This table holds the mean nearest-neighbour distance, Young's modulus, density and Debye temperature of 7 crystals of space group P6_3/mmc that contain nitrogen. The numbers come from MACE-MPA-0 calculations run in MACE.

| crystal | mean nearest-neighbour distance (Å) | Young's modulus (GPa) | density (g/cm³) | elastic Debye temperature (K) |
|---|---|---|---|---|
| CrBeN2 | 1.9182 | 264 | 5.1 | 759.2 |
| VBeN2 | 1.9453 | 245 | 4.8 | 742.6 |
| ScN | 2.1540 | 203 | 3.7 | 646.6 |
| V2InN | 2.2238 | 134 | 7.4 | 373.0 |
| YTaN2 | 2.2646 | 387 | 10.3 | 557.7 |
| SrCuN | 2.3765 | 102 | 5.9 | 346.2 |
| InPb2N | 2.7757 | 29 | 9.2 | 123.3 |

Of all crystals in the table, CrBeN2 has the highest Debye temperature (759.2 K). InPb2N has the lowest Debye temperature (123.3 K). Compare the mean nearest-neighbour distance and Debye temperature columns. Mostly, where the mean nearest-neighbour distance is larger, the Debye temperature is lower. Compare YTaN2 (mean nearest-neighbour distance 2.2646 Å, Debye temperature 557.7 K) with V2InN (mean nearest-neighbour distance 2.2238 Å, Debye temperature 373.0 K). YTaN2 has the larger mean nearest-neighbour distance, yet the higher Debye temperature.